Calculations with MACE at the MACE-MPA-0 level supply the volume per atom, maximum zone-centre phonon frequency without LO shift, formation energy and minimum optical phonon frequency of the 9 crystals that contain oxygen assembled in the table.

```
crystal           structure  volume per atom (Å³)  max. phonon at Γ, no LO shift (cm⁻¹)  formation energy (eV/atom)  min. optical phonon at Γ (cm⁻¹)
Lu2TiNbO7                Cm                15.056                                647.50                      −3.344                               83
Sr2ScTaO6              Pmm2                13.764                                785.76                      −3.297                              −56
Lu2Si3O9           P6_3/mcm                13.047                               1057.74                      −3.272                               56
SrNbO3     cubic perovskite                13.571                                538.36                      −2.914                               59
MgBe3O4                  Cm                 8.356                                829.04                      −2.719                              209
Mg6CuO7                R-3m                 9.670                                639.44                      −2.497                              −71
MgPtO2                 R-3m                11.849                                568.12                      −1.615                              142
Ca3GaO                Pm-3m                22.235                                263.67                      −1.442                               92
ZnCu5O6                Amm2                11.227                                510.45                      −0.727                               40
```

The highest formation energy in the set belongs to ZnCu5O6 (−0.727 eV/atom), and the lowest to Lu2TiNbO7 (−3.344 eV/atom). In most of these crystals a higher formation energy is matched by a lower maximum zone-centre phonon frequency without LO shift, although this holds as a tendency rather than a rule. A counterexample is provided by Lu2Si3O9, whose formation energy is higher than that of Lu2TiNbO7 (−3.272 eV/atom against −3.344 eV/atom) while its maximum zone-centre phonon frequency without LO shift is higher (1057.74 cm⁻¹ against 647.50 cm⁻¹). A further exception is found in Mg6CuO7 and SrNbO3: Mg6CuO7 has the higher formation energy (−2.497 eV/atom against −2.914 eV/atom), yet its maximum zone-centre phonon frequency without LO shift of 639.44 cm⁻¹ is higher than the 538.36 cm⁻¹ of SrNbO3. Following common practice, imaginary phonon frequencies are listed as negative numbers in the table, so any negative entry signals that the structure, as given, is not stable.